# Work function and density of states near the Fermi level in films with (110) faces that contain silicon

For 9 films with (110) faces that contain silicon, work function and density of states near the Fermi level were calculated with PBE, using GPAW with local orbitals. The table gives the results.

| crystal | crystal structure | film | work function (eV) | DOS within 0.2 eV of the Fermi level (states/eV per atom) |
|---|---|---|---|---|
| Fe3Si(110) | Fm-3m | 7.9 Å | 4.5 | 0.88 |
| TiVSi4(110) | F222 | 8.1 Å | 4.1 | 0.66 |
| TiMoSi4(110) | F222 | 6.1 Å | 4.2 | 0.60 |
| MoSiGe(110) | I4mm | 9.3 Å | 4.3 | 0.57 |
| BaSi2(110) | I4_1/amd | 8.3 Å | 3.1 | 0.50 |
| CoSi2(110) | fluorite | 5.7 Å | 4.7 | 0.50 |
| W2MoSi4Ge2(110) | Imm2 | 9.3 Å | 4.6 | 0.48 |
| CoRuSi2(110) | P4/mmm | 6.2 Å | 4.9 | 0.43 |
| RuSi(110) | CsCl type | 10.4 Å | 4.9 | 0.38 |

Sorting by density of states near the Fermi level brings out an inverse trend. A higher density of states near the Fermi level generally means a smaller work function. The tendency does not always hold. For Fe3Si(110), the density of states near the Fermi level is higher than for BaSi2(110) (0.88 states/eV per atom against 0.50 states/eV per atom), and still its work function is larger (4.5 eV against 3.1 eV).